# Data on outward shift of the neighbours and maximum shift of a host atom for point defects in crystals that contain cobalt

This table gives the outward shift of the neighbours and maximum shift of a host atom of 16 point defects in crystals that contain cobalt. Every value was computed with PET-OMat-S using UPET 0.3.1.

\begin{tabular}{lrrrr}
\hline
crystal & crystal structure & defect & mean outward shift of neighbours (Å) & max. shift of a host atom (Å) \\
\hline
FeCoNi6 & P4/mmm & Co-on-Ni antisite (next to 4 Fe and 8 Ni), cell of 32 atoms & 0.00 & 0.0 \\
BeCo2Si & Heusler & Be vacancy, cell of 31 atoms & 0.01 & 0.0 \\
CoCu & WC type & Cu-on-Co antisite, cell of 36 atoms & 0.01 & 0.0 \\
GaFe3Co4 & P4/mmm & Fe vacancy (site 3 of 3), cell of 31 atoms & 0.00 & 0.0 \\
Mn2Co2N & Cmmm & Mn-on-Co antisite, cell of 25 atoms & -0.04 & 0.0 \\
MnCoNi6 & P4/mmm & Mn vacancy, cell of 31 atoms & -0.04 & 0.1 \\
CoPd & R-3m & Pd-on-Co antisite, cell of 32 atoms & 0.06 & 0.1 \\
TiCo2 & cubic Laves & Co vacancy, cell of 23 atoms & -0.06 & 0.1 \\
AlCo & R-3m & Co-on-Al antisite, cell of 32 atoms & -0.05 & 0.1 \\
Co3S4 & Fd-3m & S vacancy, cell of 27 atoms & 0.06 & 0.1 \\
YIn5Co & P4/mmm & In-on-Y antisite, cell of 28 atoms & -0.01 & 0.1 \\
CoNiSi4 & R-3m & Si-on-Ni antisite, cell of 24 atoms & 0.12 & 0.1 \\
Al6CoIr5 & Cmmm & Ir vacancy (site 2 of 3), cell of 35 atoms & -0.13 & 0.1 \\
Zr2Co2SbP & R3m & Co vacancy (next to 1 P, 3 Sb and 4 Zr), cell of 23 atoms & -0.04 & 0.2 \\
SrCo2P2 & I4/mmm & P-on-Co antisite, cell of 25 atoms & 0.07 & 0.4 \\
CoAuSi2 & Pmn2\_1 & Si vacancy (site 2 of 2), cell of 31 atoms & -0.05 & 0.4 \\
\hline
\end{tabular}

At 0.12 Å, the outward shift of the neighbours of the Si-on-Ni antisite in CoNiSi4 is the largest listed. The Ir vacancy in Al6CoIr5 sits at the other end with −0.13 Å. Sorted by outward shift of the neighbours, the crystals fall in no recognizable order of maximum shift of a host atom.